**Crystals that contain magnesium: heat capacity at 300 K, entropy at 298 K and formation energy**

Below are PBEsol results for 7 crystals that contain magnesium. The calculations were run in VASP and give the heat capacity at 300 K, entropy at 298 K and formation energy of each crystal.

```
crystal      structure  isobaric heat capacity at 300 K (J/(K·mol of atoms))  entropy at 298 K (J/(K·mol of atoms))  formation energy (eV/atom)
Mg3ZnO4             Cm                                                    19                                   17.0                     -2.4291
MgZnO2            P3m1                                                    19                                   19.0                     -2.1006
Li4Mg3ZnAs4      P-43m                                                    23                                   27.5                     -0.6677
MgHgS2            P3m1                                                    23                                   35.1                     -0.7860
Mg8SiPb3         Pm-3m                                                    24                                   35.1                     -0.0904
Ca3MgGe2         Pn-3m                                                    24                                   35.6                     -0.4971
Mg4Ag3AuSb4      P-43m                                                    25                                   39.4                     -0.3034
```

- There is a tendency for formation energy and heat capacity at 300 K to move in the same direction. Crystals with a higher formation energy mostly show a higher heat capacity at 300 K.
- The trend does not hold for Mg8SiPb3 and Mg4Ag3AuSb4. Mg8SiPb3 has a higher formation energy than Mg4Ag3AuSb4 (-0.0904 eV/atom and -0.3034 eV/atom). Its heat capacity at 300 K of 24 J/(K·mol of atoms) is still lower than the 25 J/(K·mol of atoms) of Mg4Ag3AuSb4.
- Of all crystals listed, Mg8SiPb3 has the highest formation energy (-0.0904 eV/atom). Mg3ZnO4 has the lowest formation energy (-2.4291 eV/atom).